# Results for crystals of space group R-3c: effective electron mass and band gap

The table lists the effective electron mass and band gap of 7 crystals of space group R-3c, which I calculated with LDA in SIESTA. The calculations start from structures previously relaxed with PBEsol.

| crystal | electron mass (mₑ) | band gap (eV) |
|---|---|---|
| Ca4PdO6 | 1.7 | 1.8 |
| Cs6Cl4O | 0.4 | 2.1 |
| Ca4PdS6 | 0.3 | 0.6 |
| TaAgO3 | 0.4 | 1.6 |
| Cs6I4O | 0.3 | 2.1 |
| GaBO3 | 0.6 | 4.1 |
| Cs6Br4O | 0.3 | 1.9 |

There is no clear pattern connecting the band gap with the effective electron mass in these data. The band gap ranges from 0.6 eV for Ca4PdS6 to 4.1 eV for GaBO3. Along Cs6Cl4O 2.1 eV, Cs6Br4O 1.9 eV, Cs6I4O 2.1 eV, one element goes down a group of the periodic table, and the band gap rises at some steps and falls at others.